This table holds calculated outward shift of the neighbours and density of states near the Fermi level for 9 point defects in crystals that contain carbon. I ran the calculations in VASP at the r2SCAN level.

| crystal | crystal structure | defect | mean outward shift of neighbours (Å) | DOS within 0.4 eV of the Fermi level (states/eV per atom) |
|---|---|---|---|---|
| Si3Ge2Sn3C4 | Cm | Ge-on-Sn antisite (next to 4 C), cell of 36 atoms | -0.01 | 0.14 |
| Si4Ge2SnC3 | P3m1 | Ge vacancy (4-fold site), cell of 29 atoms | -0.38 | 0.14 |
| Hf2CN | R-3m | C-on-N antisite, cell of 28 atoms | -0.01 | 0.20 |
| MoSi3C4 | P3m1 | Si-on-Mo antisite, cell of 32 atoms | -0.15 | 0.21 |
| Ta3AlC2 | P6_3/mmc | C-on-Al antisite, cell of 48 atoms | -0.06 | 0.23 |
| HfTa2C3 | P-3m1 | Ta-on-Hf antisite, cell of 24 atoms | -0.03 | 0.29 |
| ZrHfCN | P3m1 | C-on-N antisite, cell of 36 atoms | 0.00 | 0.29 |
| NbC | rock salt | C vacancy, cell of 31 atoms | 0.12 | 0.37 |
| Ta8C5 | R-3m | Ta vacancy (4-fold site), cell of 25 atoms | 0.00 | 0.41 |

As a rule, the density of states near the Fermi level and the outward shift of the neighbours rise together in this table, though not in every case. One deviation concerns the Si-on-Mo antisite in MoSi3C4 and the Ge-on-Sn antisite in Si3Ge2Sn3C4: with 0.21 states/eV per atom against 0.14 states/eV per atom, the Si-on-Mo antisite in MoSi3C4 has the higher density of states near the Fermi level, yet its outward shift of the neighbours, -0.15 Å, is smaller than the -0.01 Å of the Ge-on-Sn antisite in Si3Ge2Sn3C4.

I find another exception in the C-on-Al antisite in Ta3AlC2 versus the C-on-N antisite in Hf2CN. The density of states near the Fermi level is higher for the C-on-Al antisite in Ta3AlC2, 0.23 states/eV per atom against 0.20 states/eV per atom, but the outward shift of the neighbours of the C-on-Al antisite in Ta3AlC2 (-0.06 Å) is smaller than that of the C-on-N antisite in Hf2CN (-0.01 Å). Averaged over the 3 crystals that contain silicon, the outward shift of the neighbours is -0.18 Å. For the rest it is 0.00 Å. The outward shift of the neighbours of the C vacancy in NbC, 0.12 Å, is the largest in the table, and that of the Ge vacancy in Si4Ge2SnC3, -0.38 Å, is the smallest.